Calculated volume per atom, band gap and density for crystals of space group I4/mmm that contain nitrogen

Calculations with PBE in GPAW 26.7.0 were carried out for 10 crystals of space group I4/mmm that contain nitrogen. The table lists the resulting volume per atom, band gap and density.

| crystal | volume per atom (Å³) | band gap (eV) | density (g/cm³) |
|---|---|---|---|
| Li2CN2 | 12.1 | 3.7 | 1.475 |
| Ca2ZnN2 | 16.3 | 0.8 | 3.531 |
| Mg2ZnN2 | 12.2 | 0.5 | 3.868 |
| Y2AlN3 | 13.1 | 0.6 | 5.205 |
| Sc3InN4 | 11.8 | 0.7 | 5.358 |
| Y2GaN3 | 13.4 | 0.8 | 5.961 |
| Ti3NbN4 | 9.9 | 0.0 | 6.126 |
| Y2InN3 | 14.2 | 0.8 | 6.532 |
| ZrHfTi2N4 | 10.9 | 0.0 | 8.025 |
| HfNb2N3 | 11.2 | 0.0 | 10.066 |

The volume per atom of Li2CN2 (12.1 Å³) was close to that of Mg2ZnN2 (12.2 Å³), while the band gap differed markedly, at 3.7 eV and 0.5 eV. As a rule, where the volume per atom was larger, the band gap was larger too. The trend did not hold for Ca2ZnN2 compared with Li2CN2. Although Ca2ZnN2 had the larger volume per atom (16.3 Å³ versus 12.1 Å³), its band gap (0.8 eV) was smaller than that of Li2CN2 (3.7 eV). Another departure from the tendency was recorded for Mg2ZnN2 against Sc3InN4. Although Mg2ZnN2 had the larger volume per atom of the two (12.2 Å³ versus 11.8 Å³), its band gap was smaller than that of Sc3InN4 (0.5 eV versus 0.7 eV).

Measured volumes were usually a little smaller than those from PBE, so the PBE densities were likely slightly underestimated.